## Calculated values: minimum direct gap and effective hole mass of crystals that contain gallium

Each of the 17 crystals that contain gallium below is given with its minimum direct gap and effective hole mass. These were calculated with LDA in CP2K. The structures were not relaxed with the method used here. They were relaxed with r2SCAN first.

```
crystal            minimum direct gap (eV)  hole mass (mₑ)
Ga5InN6 (P3m1)                       0.816             0.5
Al5GaN6 (P-6m2)                      2.630             0.5
AlGaTeS2 (Imm2)                      1.953             1.5
AlGa2In2P5 (R3m)                     0.574             0.2
GaBN2 (P3m1)                         3.035             0.7
Ga5As2P3 (C2)                        1.012             0.1
Al2Ga2InP5 (Imm2)                    1.332             0.3
Al2GaInN4 (P-6m2)                    1.738             0.6
YSc2GaN4 (Cmmm)                      0.395             0.3
YGaIn2N4 (Pm)                        0.717             2.0
Ga5As4P (R3m)                        0.435             0.1
GaAlSb2 (Cm)                         0.314             0.1
Sc5GaN6 (C2/m)                       1.247             0.4
Al3GaSb4 (Cc)                        0.674             0.1
ScGaN2 (Cm)                          0.753             0.3
Sc4GaIn3N8 (Pm)                      1.101             0.5
Al5GaN6 (P31m)                       3.877             0.7
```

The minimum direct gap and the effective hole mass tend to go together. A larger minimum direct gap usually comes with a larger effective hole mass. Al5GaN6 (P-6m2) and YGaIn2N4 go against this. The minimum direct gap of Al5GaN6 (P-6m2) is larger, 2.630 eV against 0.717 eV. Yet its effective hole mass is smaller, 0.5 mₑ against 2.0 mₑ.

Ga5As2P3 and YSc2GaN4 likewise do not follow the tendency. With 1.012 eV, the minimum direct gap of Ga5As2P3 is larger than the 0.395 eV of YSc2GaN4. Its effective hole mass of 0.1 mₑ is nonetheless smaller than 0.3 mₑ. Al5GaN6 (P31m) has the largest minimum direct gap in the table, 3.877 eV. GaAlSb2 has the smallest minimum direct gap, 0.314 eV.